This table summarises the work function, surface energy, density of states near the Fermi level and net spin moment per atom of 6 films that contain vanadium. Each value comes from a PBEsol calculation run in CP2K 2026.2.

```
crystal,crystal structure,film,work function (eV),surface energy (J/m²),DOS within 0.2 eV of the Fermi level (states/eV per atom),net moment per atom (μB)
TaVN(100),P4/nmm,6.1 Å,3.993,3.364,0.8,0.13
VW2Si6(010),Immm,3.9 Å,4.489,2.597,1.1,0.15
NbVN2(100),Imm2,8.5 Å,4.088,3.217,0.4,0.16
VSi2(0001),P6_422,6.3 Å,4.357,2.388,0.7,0.30
VO2(100),rutile,4.6 Å,5.555,0.876,0.4,0.33
NbVO4(100),P-42_1m,4.7 Å,5.151,1.089,0.4,0.33
```

The work function ranges from 3.993 eV for TaVN(100) to 5.555 eV for VO2(100). As a rule, though not in every case, the work function is smaller where the surface energy is higher. For VW2Si6(010) and VSi2(0001) the pattern is reversed: VW2Si6(010) has the higher surface energy (2.597 J/m² vs 2.388 J/m²) but the larger work function (4.489 eV vs 4.357 eV).